Calculated product of resistivity and mean free path, basal-plane Drude plasma energy and mean nearest-neighbour distance for 12 crystals that contain silver. Method r2SCAN, program unnamed.

| crystal | resistivity × mean free path (×10⁻¹⁶ Ω m²) | basal-plane Drude plasma energy (eV) | mean nearest-neighbour distance (Å) |
|---|---|---|---|
| TiIn2Ag (P3m1) | 22.2 | 3.542 | 2.9427 |
| SrAgO2 (P4/mmm) | 21.5 | 5.522 | 2.2467 |
| AgAuPdSn2 (P3m1) | 14.4 | 6.305 | 2.7479 |
| Al2CuAg (P3m1) | 11.8 | 6.838 | 2.6400 |
| In4AgAu (P4/mmm) | 11.2 | 7.586 | 2.8507 |
| AgAuPd2Sn (P3m1) | 11.1 | 6.735 | 2.6926 |
| Ag2Au (R-3m) | 9.0 | 9.115 | 2.8845 |
| In2Cu3Ag (P3m1) | 9.0 | 8.133 | 2.6475 |
| AlAg (I4_1/amd) | 8.6 | 8.319 | 2.8297 |
| In5Ag (P4/mmm) | 8.0 | 9.609 | 3.1415 |
| Cu2AgIr (P3m1) | 8.0 | 7.497 | 2.5835 |
| NiAgIr2 (P4/mmm) | 5.4 | 7.164 | 2.6607 |

Range of product of resistivity and mean free path: from 5.4 ×10⁻¹⁶ Ω m² for NiAgIr2 to 22.2 ×10⁻¹⁶ Ω m² for TiIn2Ag. Crystals with a higher basal-plane Drude plasma energy mostly have a smaller product of resistivity and mean free path. Ag2Au vs NiAgIr2: the basal-plane Drude plasma energy of Ag2Au is higher (9.115 eV vs 7.164 eV), its product of resistivity and mean free path larger (9.0 ×10⁻¹⁶ Ω m² vs 5.4 ×10⁻¹⁶ Ω m²). Contrary to the trend.